Computed shear modulus and Poisson's ratio of some crystals that contain tantalum

The table below lists the shear modulus and Poisson's ratio of 10 crystals that contain tantalum, as calculated with PET-OMat-S in UPET.

| crystal | structure | shear modulus (GPa) | Poisson's ratio |
|---|---|---|---|
| TaAgW2 | Cmm2 | 33 | 0.4173 |
| Ta2VMo3 | P4/mmm | 51 | 0.3912 |
| HfTa6NbSi8 | Amm2 | 59 | 0.3417 |
| Ta5Nb2WC6 | Pm | 106 | 0.3251 |
| Ta3VO8 | Cmmm | 82 | 0.3036 |
| Ta2WMoN4 | P-6m2 | 180 | 0.2799 |
| TaNb2C3 | P2/m | 163 | 0.2658 |
| Ta2CrMoP4 | P3m1 | 119 | 0.2457 |
| Zr2TaGe6 | C222 | 81 | 0.2289 |
| ZrTaC2 | R-3m | 185 | 0.2147 |

Of all the crystals listed, ZrTaC2 has the highest shear modulus (185 GPa) and TaAgW2 the lowest (33 GPa). On the whole, the Poisson's ratio is lower where the shear modulus is higher, though the tendency is not without exceptions. Not every pair fits, however. For Ta2WMoN4 and Zr2TaGe6 the shear modulus is 180 GPa and 81 GPa, and the Poisson's ratio is 0.2799 and 0.2289, so the higher shear modulus here goes with the higher Poisson's ratio. Dividing the table into the 3 crystals that contain carbon and those that do not gives mean shear modulus values of 151 GPa and 86 GPa respectively.